**Calculated electron affinity, minimum direct gap and ionisation energy of films with (110) faces that contain oxygen**

We calculated the electron affinity, minimum direct gap and ionisation energy of 9 films with (110) faces that contain oxygen. The method was HSE06, and the program was VASP. The structures used here come from an earlier relaxation with PBE.

```
crystal       crystal structure                    film  electron affinity (eV)  minimum direct gap (eV)  ionisation energy (eV)
HfSiO4(110)               F-43m                  11.7 Å                   4.481                    1.891                     6.4
CdO(110)            zinc blende                   5.5 Å                   4.487                    1.942                     6.4
Na2HgO2(110)                  –  7 Å, Hg at the surface                   2.446                    3.421                     5.8
Pb2ClOF(110)               Cmme                   8.0 Å                   2.679                    3.558                     6.2
GeSnO4(110)              I4_1md                   4.7 Å                   5.894                    3.566                     9.4
BiVO4(110)             I4_1/amd                  10.5 Å                   4.800                    3.927                     8.7
MgZnO2(110)              P4/mmm                   8.6 Å                   2.851                    4.046                     5.6
Mg3ZnO4(110)             P4/mmm                   8.5 Å                   2.091                    4.290                     6.0
SiO2(110)                rutile                   9.0 Å                   3.813                    5.228                     9.0
```

As a rule, the electron affinity is larger where the ionisation energy is higher. The rule does not always hold. MgZnO2(110) and Mg3ZnO4(110) are a counterexample. With 6.0 eV against 5.6 eV, Mg3ZnO4(110) has the higher ionisation energy. But its electron affinity is smaller: 2.091 eV, against 2.851 eV for MgZnO2(110).